**Density, mean nearest-neighbour distance and formation energy for a set of crystals that contain lead**

The entries in the table are the density, mean nearest-neighbour distance and formation energy of 9 crystals that contain lead, computed with MACE-MPA-0 in MACE 0.3.16. Unlike the other columns, the mean atomic mass needs no calculation. It is fixed by the formula alone.

```
crystal	structure	density (g/cm³)	mean nearest-neighbour distance (Å)	mean atomic mass (u)	formation energy (eV/atom)
NbInPb2O6	P4/mmm	8.28	2.19	72	-1.837
Sr2HfPbO6	P4/m	7.47	2.20	66	-2.685
Li2Mg2Pb2O5	P-3m1	6.84	2.24	51	-1.815
ZrSn2PbO6	Fm-3m	7.00	2.27	63	-1.637
Fe2Co4SiPb	R-3m	9.51	2.38	73	-0.005
K4PbO4	P-1	3.58	2.38	48	-1.402
CoPb	P6/mmm	11.69	2.72	133	0.333
La2AgSi2Pb	Imm2	7.06	2.78	108	-0.451
ZnSnPb2Te4	P2/m	7.25	3.09	139	-0.312
```

The largest mean nearest-neighbour distance in the table belongs to ZnSnPb2Te4 (3.09 Å), the smallest to NbInPb2O6 (2.19 Å). As a rule, though not always, a crystal with a larger mean nearest-neighbour distance also has a higher formation energy. La2AgSi2Pb and Fe2Co4SiPb show that the rule can fail. The mean nearest-neighbour distance is larger for La2AgSi2Pb (2.78 Å) than for Fe2Co4SiPb (2.38 Å), whereas the formation energy is lower for La2AgSi2Pb (−0.451 eV/atom) than for Fe2Co4SiPb (−0.005 eV/atom).